**Computed Poisson's ratio, maximum zone-centre phonon frequency without LO shift, volume per atom and Young's modulus of crystals of space group Pmm2**

For 8 crystals of space group Pmm2, the table reports Poisson's ratio, maximum zone-centre phonon frequency without LO shift, volume per atom and Young's modulus. All entries come from PET-OMat-S calculations run in UPET 0.3.1.

| crystal | Poisson's ratio | max. phonon at Γ, no LO shift (cm⁻¹) | volume per atom (Å³) | Young's modulus (GPa) |
|---|---|---|---|---|
| ZnAg2Au | 0.395 | 173 | 17.114 | 63 |
| In8Sb3As5 | 0.286 | 199 | 32.180 | 55 |
| ZnFeNiAg | 0.346 | 236 | 13.644 | 115 |
| MnFeCoNi5 | 0.280 | 282 | 11.133 | 230 |
| Al3Ni3Ru2 | 0.352 | 382 | 12.620 | 164 |
| Al3Ga3As2P4 | 0.246 | 444 | 21.756 | 111 |
| TaNbN2 | 0.228 | 569 | 11.033 | 540 |
| Al6As4PN | 0.272 | 630 | 20.389 | 105 |

As a rule, though not always, the entries with a higher maximum zone-centre phonon frequency without LO shift show a lower Poisson's ratio. For Al3Ni3Ru2 (maximum zone-centre phonon frequency without LO shift 382 cm⁻¹, Poisson's ratio 0.352) and In8Sb3As5 (maximum zone-centre phonon frequency without LO shift 199 cm⁻¹, Poisson's ratio 0.286), the tendency fails: the higher maximum zone-centre phonon frequency without LO shift belongs to Al3Ni3Ru2, yet its Poisson's ratio is higher. Mean Poisson's ratio: 0.268 for the 3 crystals that contain arsenic, 0.320 for the others.